**Computed density and maximum zone-centre phonon frequency without LO shift for crystals that contain titanium**

The table lists density and maximum zone-centre phonon frequency without LO shift for 13 crystals that contain titanium, all calculated with MACE-MPA-0 in MACE.

| crystal | structure | density (g/cm³) | max. phonon at Γ, no LO shift (cm⁻¹) |
|---|---|---|---|
| HfTi2Ta2N5 | R3m | 11.17 | 533.8 |
| Ti2W2SiGe | P4mm | 9.86 | 365.6 |
| Ti2CdHg | Heusler | 8.94 | 172.5 |
| HfTi2Nb2N5 | R3m | 8.34 | 543.9 |
| Ti2NbCo8Cu | Pmm2 | 8.09 | 358.0 |
| ZrTi2Pb3O9 | P4/mmm | 7.87 | 767.1 |
| TiNbPb2O6 | P4mm | 7.83 | 601.8 |
| La2YTi3O9 | P4/mmm | 5.93 | 635.0 |
| ZrTi4N5 | Immm | 5.76 | 590.6 |
| Ti5Si3Ge2 | P2/m | 5.25 | 346.8 |
| BaTi3O6 | P4/mmm | 5.08 | 728.4 |
| Ti2Al6Co2NiCu | Pmm2 | 5.05 | 379.4 |
| Ba2TiMoS6 | P-3m1 | 4.38 | 345.2 |

The maximum zone-centre phonon frequency without LO shift does not follow the density in any clear way across these crystals.